A table of maximum zone-centre phonon frequency without LO shift, minimum optical phonon frequency and density for crystals that contain mercury

We begin with a table of 11 crystals that contain mercury and their maximum zone-centre phonon frequency without LO shift, minimum optical phonon frequency and density. The values come from calculations with PET-OMAD-S, carried out in UPET. Unlike the other columns, the mean atomic mass does not come from the calculations but from the formula of each crystal.

```
crystal,structure,"max. phonon at Γ, no LO shift (cm⁻¹)",mean atomic mass (u),min. optical phonon at Γ (cm⁻¹),density (g/cm³)
Sr2TlCdHg4,R-3m,123,162,28,10.46
Hg3Te2Se,P-3m1,114,156,-48,10.12
Cu2HgSnTe4,I-42m,180,120,32,6.70
HfCu2HgSeS3,Cm,359,85,35,6.66
Zn2HgTeSe2,P3m1,222,103,26,6.50
Zn2Hg2SeS3,P3m1,310,88,21,6.41
Ba2Hg,I4/mmm,85,158,62,6.19
BeCd2HgS4,Pm,531,70,30,5.39
HgAl2Se4,I-4,370,81,48,5.35
Zn3HgS4,Pm,338,66,32,5.29
MgHgS2,R3m,327,72,43,5.03
```

- The maximum zone-centre phonon frequency without LO shift ranges from 85 cm⁻¹ for Ba2Hg to 531 cm⁻¹ for BeCd2HgS4.
- Crystals with a higher mean atomic mass tend to have a lower maximum zone-centre phonon frequency without LO shift.
- An exception is HfCu2HgSeS3. Its mean atomic mass (85 u) is higher than that of MgHgS2 (72 u), while its maximum zone-centre phonon frequency without LO shift (359 cm⁻¹) is higher than that of MgHgS2 (327 cm⁻¹).
- On average, the maximum zone-centre phonon frequency without LO shift is 373 cm⁻¹ for the 5 crystals that contain sulfur and 182 cm⁻¹ for the rest.

The table gives the phonon frequencies of the structure. Negative values here are imaginary frequencies, which indicate that the structure is not stable in this arrangement.